The following table gives the Young's modulus, elastic constant C44 and transverse speed of sound for 16 crystals of space group P4/mmm that contain oxygen. The values are results of r2SCAN calculations run in the unnamed plane-wave code.

```
crystal    Young's modulus (GPa)  C44 (GPa)  transverse speed of sound (km/s)
YCd4BiO4                    76.9       31.1                              1.96
ZnCdCu2O4                  122.8       57.5                              2.46
YCd4PO4                    106.1       32.6                              2.52
Ti2Pb2O5                   140.0       37.4                              2.63
CaHf2PbO6                  233.5       64.8                              3.30
ZrHfCO                     340.6      107.4                              3.66
KLaSn2O6                   240.7       86.2                              3.88
Ba2ZrSnO6                  250.5       96.5                              3.89
CaCuO2                     188.7       40.5                              3.91
HfTiCO                     388.5      118.1                              4.03
KLaZr2O6                   227.8       72.4                              4.08
LaYGa2O6                   287.7      112.5                              4.08
Sr2Ti2O5                   212.7       73.1                              4.13
Ba2ZrTiO6                  266.7      105.9                              4.20
Na2TaNbO6                  294.9       82.7                              4.56
LaYAl2O6                   358.3      164.2                              4.93
```

In general, the elastic constant C44 is higher where the Young's modulus is higher. A counterexample is provided by CaHf2PbO6 and Sr2Ti2O5. The former has the higher Young's modulus, 233.5 GPa as opposed to 212.7 GPa, but the lower elastic constant C44, 64.8 GPa as opposed to 73.1 GPa. The highest elastic constant C44 in the table belongs to LaYAl2O6 (164.2 GPa), whereas the lowest elastic constant C44 is found for YCd4BiO4 (31.1 GPa). Separating out the 3 crystals that contain cadmium gives a mean elastic constant C44 of 40.4 GPa for this subset and 89.4 GPa for the others.